This table collects PET-OMat-S results for the bulk modulus, volume per atom and formation energy of 15 crystals that contain manganese. I performed the calculations with UPET.

```
crystal              bulk modulus (GPa)  volume per atom (Å³)  formation energy (eV/atom)
MnFeP2 (Pmn2_1)                  177.36                11.454                      −0.631
Mn2AuSi (P4/mmm)                 119.29                13.446                      −0.121
MnFeCoNi9 (P4mm)                 175.35                11.044                      −0.065
Mn5Ni2Pt3 (P4/mmm)               147.40                13.902                      −0.245
TiMnZnPb (Pmm2)                   67.82                17.883                       0.159
MnPtTe2 (Imm2)                    69.74                22.310                      −0.171
MnCdSe2 (R3m)                     45.55                27.755                      −0.510
Mn2NiPdSb2 (R3m)                 105.62                18.660                      −0.235
Mn4Ni7Pt5 (Cmm2)                 167.20                12.928                      −0.250
MnCr5 (Cmmm)                     181.36                11.480                       0.007
MnIr5 (Cmmm)                     240.43                14.131                      −0.114
HfMn3Fe3Si4Ge2 (P1)              154.92                12.954                      −0.424
ZrMn6Al3As3 (P-6m2)              136.85                14.227                      −0.347
MnFe2Co9 (P4/mmm)                121.72                11.006                       0.029
Cs2MnFeS4 (Imm2)                  15.26                29.584                      −0.891
```

A larger volume per atom mostly goes along with a lower bulk modulus in this set. Compare MnIr5 and MnFe2Co9. The volume per atom of MnIr5 is larger (14.131 Å³ against 11.006 Å³), but its bulk modulus is higher (240.43 GPa against 121.72 GPa), contrary to the tendency. At the upper end of the bulk modulus values lies MnIr5 with 240.43 GPa. At the lower end lies Cs2MnFeS4 with 15.26 GPa.